### Calculated minimum optical phonon frequency and density for crystals of space group F-43m that contain tin

Below are 12 crystals of space group F-43m that contain tin with their minimum optical phonon frequency and density. All values were calculated in UPET at the PET-OMat-S level.

| crystal | min. optical phonon at Γ (cm⁻¹) | density (g/cm³) |
|---|---|---|
| Ni2CuSn | 152 | 9.293 |
| Ni2AgSn | 126 | 9.516 |
| Ni2AuSn | 109 | 11.861 |
| CuAgPdSn | 102 | 9.840 |
| Cu2AgSn | 92 | 8.968 |
| MnAlNiSn | 90 | 6.854 |
| MnGaNiSn | 85 | 7.753 |
| LiZnAuSn | 80 | 8.840 |
| YMgAuSn | 59 | 7.769 |
| CdAu2Sn | 48 | 12.239 |
| InAuPdSn | 26 | 10.809 |
| NbNi4Sn | -42 | 9.290 |

Sorting by minimum optical phonon frequency does not put the density in any recognisable order. Of all entries, CdAu2Sn shows the highest density (12.239 g/cm³) and MnAlNiSn the lowest (6.854 g/cm³). Mean density: 10.304 g/cm³ for the 5 crystals that contain gold, 8.788 g/cm³ for the rest. Moving one element down its group gives Ni2CuSn 9.293 g/cm³, Ni2AgSn 9.516 g/cm³, Ni2AuSn 11.861 g/cm³, a rise in the density at every step. The table gives imaginary frequencies as negative numbers. A structure with such a mode is not stable in this form.